Crystals of three elements: band gap and effective electron mass

The band gap and effective electron mass given here for 18 crystals of three elements are computed values. They come from WC calculations carried out with FLEUR MaX-R8.1. The geometries used here come from an earlier relaxation with PBEsol.

\begin{tabular}{lrr}
\hline
crystal & band gap (eV) & electron mass (mₑ) \\
\hline
RbK5I6 (C2/m) & 3.90 & 0.323 \\
SrHfS3 (P3m1) & 1.26 & 0.775 \\
Ba2TeS (P4/mmm) & 1.59 & 0.360 \\
SiSn3C4 (P-43m) & 1.63 & 0.555 \\
TaNbN2 (Imm2) & 0.41 & 0.456 \\
GaIn3P4 (P-43m) & 0.73 & 0.059 \\
NaLiS (P4/nmm) & 3.11 & 0.310 \\
Ca2RuH6 (Fm-3m) & 2.39 & 0.670 \\
LaH2F (P6/mmm) & 2.39 & 1.730 \\
HfPdSi (half-Heusler) & 0.71 & 0.645 \\
VCu3S4 (P-43m) & 1.05 & 1.654 \\
ScIn2N3 (P-3m1) & 1.18 & 0.157 \\
Cs2BrCl (R-3m) & 4.62 & 0.385 \\
CsK3F4 (Pm-3m) & 5.16 & 0.509 \\
Sc2AlN3 (I-4m2) & 2.03 & 0.653 \\
GaAlN2 (C2/m) & 1.86 & 0.318 \\
Cu4ICl3 (P-43m) & 0.58 & 0.186 \\
Ba2RuH6 (Fm-3m) & 1.78 & 1.136 \\
\hline
\end{tabular}

The effective electron mass of LaH2F is the largest in this set, at 1.730 mₑ. At the other end, GaIn3P4 has an effective electron mass of 0.059 mₑ. Band gap and effective electron mass show no clear relation in this table.

With WC, calculated band gaps tend to come out smaller than measured band gaps.